### Table of maximum zone-centre phonon frequency without LO shift, minimum optical phonon frequency and density for crystals of space group P3m1

The maximum zone-centre phonon frequency without LO shift, minimum optical phonon frequency and density of 7 crystals of space group P3m1 were calculated with MACE-MPA-0+D3(BJ). The program was MACE. The results are in the table. Unlike the other values, the mean atomic mass follows directly from the formula.

```
crystal  mean atomic mass (u)  max. phonon at Γ, no LO shift (cm⁻¹)  min. optical phonon at Γ (cm⁻¹)  density (g/cm³)
SiPbN2                   65.8                                   829                            109.0              6.9
Hf2SeS3                  88.7                                   327                             22.0              6.6
ZnHgSeS                  94.3                                   291                             31.5              6.4
LaInTe3                 127.3                                   180                             30.7              5.7
Zr2Se3S                  75.2                                   302                             24.3              5.2
ZrSiC2                   35.8                                   722                            −69.0              4.5
Si7SnC8                  25.7                                   874                             73.8              3.9
```

Sort the crystals by mean atomic mass. The maximum zone-centre phonon frequency without LO shift then mostly falls. So a higher mean atomic mass tends to mean a lower maximum zone-centre phonon frequency without LO shift. The trend has exceptions. One is SiPbN2. Its mean atomic mass is 65.8 u, above the 35.8 u of ZrSiC2. But its maximum zone-centre phonon frequency without LO shift, 829 cm⁻¹, is higher than the 722 cm⁻¹ of ZrSiC2.

Negative entries in the phonon table are not negative frequencies. They stand for imaginary frequencies. An imaginary frequency shows that the structure is not stable in this form.